For 17 crystals of space group Fddd, the mean nearest-neighbour distance, band gap and density were calculated with PBE using VASP, and the table gives the results.

| crystal | mean nearest-neighbour distance (Å) | band gap (eV) | density (g/cm³) |
|---|---|---|---|
| Cs2MnSnTe4 | 3.0793 | 0.58 | 4.465 |
| ZrSn2 | 2.9871 | 0.00 | 7.861 |
| VSn2 | 2.7967 | 0.00 | 7.780 |
| In2Ir | 2.7636 | 0.00 | 11.379 |
| TiAl2 | 2.7365 | 0.00 | 3.383 |
| ZrSi2 | 2.6626 | 0.00 | 4.897 |
| Rb2Pd3S4 | 2.6444 | 1.25 | 4.388 |
| HfSi2 | 2.6401 | 0.00 | 8.023 |
| NbSi2 | 2.5564 | 0.00 | 5.579 |
| TaSi2 | 2.5484 | 0.00 | 8.876 |
| TiSi2 | 2.5411 | 0.00 | 4.065 |
| SrMn2O4 | 1.9777 | 1.75 | 4.595 |
| CaMn2O4 | 1.9632 | 1.56 | 4.177 |
| Na2SeO4 | 1.8755 | 3.33 | 3.060 |
| RbC8 | 1.6322 | 0.00 | 2.449 |
| KC8 | 1.6152 | 0.00 | 1.946 |
| NaH2N | 1.3847 | 1.89 | 1.279 |

At 11.379 g/cm³, the density of In2Ir is the highest in the set, and at 1.279 g/cm³, that of NaH2N is the lowest. In most pairs, the crystal with the higher density also has the larger mean nearest-neighbour distance. TaSi2 and Cs2MnSnTe4 run against this tendency: TaSi2 has the higher density (8.876 g/cm³ against 4.465 g/cm³), yet its mean nearest-neighbour distance is smaller, 2.5484 Å against 3.0793 Å. In the series TiSi2 4.065 g/cm³, ZrSi2 4.897 g/cm³, HfSi2 8.023 g/cm³, one element moves down a group, and the density rises at each step. Measured volumes are usually slightly smaller than those from PBE, so its densities run slightly low.